The table below lists the formation energy and band gap of 8 crystals of space group P-4m2, as calculated with WC in Quantum ESPRESSO. The band gaps here are from WC, which usually gives smaller values than measurement.

| crystal | formation energy (eV/atom) | band gap (eV) |
|---|---|---|
| NbAlO4 | -2.7123 | 2.24 |
| ScNbO4 | -3.0384 | 1.84 |
| LuNbO4 | -3.1122 | 1.76 |
| B2PN | -0.3688 | 0.33 |
| TiAlSb2 | 0.1268 | 0.00 |
| B2SbN | 0.5687 | 0.00 |
| TiAlN2 | -1.3129 | 0.00 |
| B2AsN | 0.0303 | 0.00 |

As a rule, though not without exceptions, the crystals with the higher formation energy are those with the smaller band gap. This does not hold for NbAlO4 and LuNbO4. The formation energy is -2.7123 eV/atom for NbAlO4 and -3.1122 eV/atom for LuNbO4, whereas the band gap is 2.24 eV for NbAlO4 and 1.76 eV for LuNbO4, so that the band gap of NbAlO4 is larger. Separating the 3 crystals that contain niobium from the rest gives mean formation energies of -2.9543 eV/atom and -0.1912 eV/atom, respectively.